# Minimum optical phonon frequency, volume per atom and density for a set of crystals that contain sulfur

For 7 crystals that contain sulfur, we calculated the minimum optical phonon frequency, volume per atom and density with PBEsol+D3(BJ), using SIESTA 5.4.2. The results are collected in the table.

```
crystal             min. optical phonon at Γ (cm⁻¹)  volume per atom (Å³)  density (g/cm³)
Hg2TeS (P6_3mc)                               10.32                 29.02             8.02
Zn3HgSe2S2 (Pmm2)                             19.14                 22.03             5.83
Cd2TeS (P6_3mc)                               19.50                 28.42             5.62
Zn2TeS (P6_3mc)                               30.52                 23.13             5.21
MgHgS2 (I-42d)                                24.55                 23.50             5.11
Zn4CdSe3S2 (I-4m2)                            38.72                 22.04             5.09
Mg2TeS (P6_3mc)                               36.95                 27.03             3.20
```

With 38.72 cm⁻¹, the minimum optical phonon frequency of Zn4CdSe3S2 is the highest in this table. The minimum optical phonon frequency of Hg2TeS, 10.32 cm⁻¹, is the lowest. Crystals with a higher density tend to have a lower minimum optical phonon frequency. One exception is Zn2TeS, whose density of 5.21 g/cm³ is higher than the 5.11 g/cm³ of MgHgS2, whilst its minimum optical phonon frequency, 30.52 cm⁻¹, is higher than 24.55 cm⁻¹. Averaged over the 3 crystals that contain mercury, the minimum optical phonon frequency comes to 18.00 cm⁻¹. The other crystals average 31.42 cm⁻¹. The series Zn2TeS 30.52 cm⁻¹, Cd2TeS 19.50 cm⁻¹, Hg2TeS 10.32 cm⁻¹ replaces one element by the next one down its group, and each replacement lowers the minimum optical phonon frequency.